## Calculated defect formation energy and maximum shift of a host atom of nitrogen interstitials

The table below lists the defect formation energy and maximum shift of a host atom of 11 nitrogen interstitials, as I calculated them with PET-OMat-S in UPET 0.3.1.

```
crystal   crystal structure                                                                     defect  defect formation energy (eV)  max. shift of a host atom (Å)
TiAl                WC type                                           N interstitial, cell of 37 atoms                         −1.63                          0.060
Hf3N2                  R-3m                                           N interstitial, cell of 36 atoms                         −3.47                          0.065
ThLuAl6               P-6m2                                           N interstitial, cell of 25 atoms                         −0.97                          0.118
Zr2Al                I4/mcm                                           N interstitial, cell of 25 atoms                         −2.95                          0.126
Ti3WSi4                Pmm2  N interstitial, −0.5% biaxial strain in the (001) plane, cell of 33 atoms                         −0.88                          0.207
Na3In                I4/mmm                                           N interstitial, cell of 33 atoms                          0.43                          0.280
Co4Si3Ge                 R3                                           N interstitial, cell of 33 atoms                          2.34                          0.293
ZrRe2              P6_3/mmc                                           N interstitial, cell of 37 atoms                          0.48                          0.304
HfCo2           cubic Laves                                           N interstitial, cell of 25 atoms                         −0.03                          0.477
MgGeN2                  R3m                                           N interstitial, cell of 29 atoms                          2.74                          0.526
Al4InN5                R-3m                                           N interstitial, cell of 41 atoms                          3.80                          0.753
```

The defect formation energy of the N interstitial in Al4InN5, 3.80 eV, is the highest in the table, and that of the N interstitial in Hf3N2, −3.47 eV, is the lowest. Where the defect formation energy is higher, the maximum shift of a host atom tends to be larger too. I note the N interstitial in Co4Si3Ge and the N interstitial in HfCo2 as one departure from the rule. The defect formation energy of the N interstitial in Co4Si3Ge (2.34 eV) is higher than that of the N interstitial in HfCo2 (−0.03 eV), and still its maximum shift of a host atom, 0.293 Å, is smaller than 0.477 Å. I consider only neutral defects, with energies given for atoms exchanged with the pure elements.